In the following table, 11 films with (11-20) faces are compared by their band gap, mean nearest-neighbour distance and ionisation energy. These values come from calculations with r2SCAN in the unnamed code.

| crystal | crystal structure | film | band gap (eV) | mean nearest-neighbour distance (Å) | ionisation energy (eV) |
|---|---|---|---|---|---|
| KHgAs(11-20) | P6_3/mmc | 9.0 Å | 1.0 | 2.787 | 4.0 |
| K4ZnP2(11-20) | R-3m | 5.6 Å | 0.8 | 2.725 | 2.0 |
| ScTlS2(11-20) | P6_3/mmc | 5.6 Å | 1.6 | 2.604 | 4.7 |
| BaSrO2(11-20) | R-3m | 5.7 Å | 1.4 | 2.545 | 2.7 |
| Cd3SeS2(11-20) | P-3m1 | 3.9 Å | 1.4 | 2.510 | 5.6 |
| In3AsP2(11-20) | P3m1 | 4.3 Å | 2.0 | 2.510 | 5.5 |
| GaInAs2(11-20) | P3m1 | 10.4 Å | 1.3 | 2.503 | 5.3 |
| GeSnSeS(11-20) | R3m | 6.0 Å | 1.0 | 2.448 | 5.1 |
| MgZn4SeS4(11-20) | R3m | 5.8 Å | 3.0 | 2.300 | 6.2 |
| InAgO2(11-20) | R-3m | 9.8 Å | 0.8 | 2.079 | 5.2 |
| KClO3(11-20) | R3m | 8.6 Å | 5.9 | 1.751 | 6.7 |

The mean nearest-neighbour distance and the ionisation energy tend to move in opposite directions, so a larger mean nearest-neighbour distance usually comes with a lower ionisation energy. Cd3SeS2(11-20) and InAgO2(11-20) go against this tendency. Cd3SeS2(11-20) has the larger mean nearest-neighbour distance of the two (2.510 Å against 2.079 Å), but its ionisation energy (5.6 eV) is higher than that of InAgO2(11-20) (5.2 eV).

The ionisation energy of BaSrO2(11-20) is 2.7 eV and that of In3AsP2(11-20) is 5.5 eV, a clear difference, even though their mean nearest-neighbour distance is nearly the same (2.545 Å and 2.510 Å). The largest mean nearest-neighbour distance is found for KHgAs(11-20) and the smallest for KClO3(11-20), with values of 2.787 Å and 1.751 Å.